# The effective electron mass, formation energy, effective hole mass and band gap of crystals of space group I-42m, as calculated

The following table holds calculated values of the effective electron mass, formation energy, effective hole mass and band gap for 10 crystals of space group I-42m. The calculations were done with PBEsol in VASP.

| crystal | electron mass (mₑ) | formation energy (eV/atom) | hole mass (mₑ) | band gap (eV) |
|---|---|---|---|---|
| Hf3SnO8 | 0.671 | -3.148 | 1.4 | 3.65 |
| Zr2HfSnO8 | 0.725 | -3.099 | 1.5 | 3.65 |
| ScAl2InO6 | 0.513 | -2.713 | 0.9 | 1.70 |
| HfSn3O8 | 0.222 | -2.144 | 2.2 | 1.77 |
| ZrHf3Se8 | 0.163 | -1.057 | 0.3 | 0.56 |
| Mg2InAgSe4 | 0.122 | -0.788 | 0.3 | 1.09 |
| Ca2GaAgTe4 | 0.182 | -0.722 | 1.5 | 1.19 |
| Mg2AlCuTe4 | 0.138 | -0.534 | 0.4 | 1.43 |
| ZnCu2GeS4 | 0.112 | -0.486 | 0.3 | 0.44 |
| AlCd2CuTe4 | 0.077 | -0.324 | 0.2 | 0.80 |

For the 3 crystals that contain tin, the mean band gap is 3.02 eV. For the remaining ones, it is 1.03 eV. The effective electron mass and the band gap broadly rise together: the crystals with a larger effective electron mass mostly have a larger band gap. Against this tendency, ZrHf3Se8 has a larger effective electron mass than Mg2InAgSe4 (0.163 mₑ against 0.122 mₑ) and still a smaller band gap (0.56 eV against 1.09 eV).